Data set: degrees of spin polarisation near the Fermi level of crystals of space group Pmmm

For 8 crystals of space group Pmmm, we report the degrees of spin polarisation near the Fermi level as obtained from calculations with LDA, run in VASP. The crystal structures used here had already been relaxed with PBE before these calculations were run. Unlike the other columns, the mean atomic mass is not calculated in these runs. It is derived from the formula alone.

```
crystal    mean atomic mass (u)  degree of spin polarisation (%)
FeCoPd2                    81.9                            72.43
Fe3Ni3Si2                  50.0                            57.98
Fe2Co3Ni3                  58.1                            51.82
MnFeNiPd                   69.0                            41.16
HfVGa4                     84.7                            15.97
MnCoNiPd                   69.7                            15.47
MnNiPdPt                  103.8                             6.75
VMnB4                      24.9                             2.56
```

The degree of spin polarisation near the Fermi level ranges from 2.56 % for VMnB4 up to 72.43 % for FeCoPd2. In this table, the degree of spin polarisation near the Fermi level and the mean atomic mass show no clear relation to each other. Taken together, the 4 crystals in the table that contain iron reach a mean degree of spin polarisation near the Fermi level of 55.85 %, while the others average 10.19 %.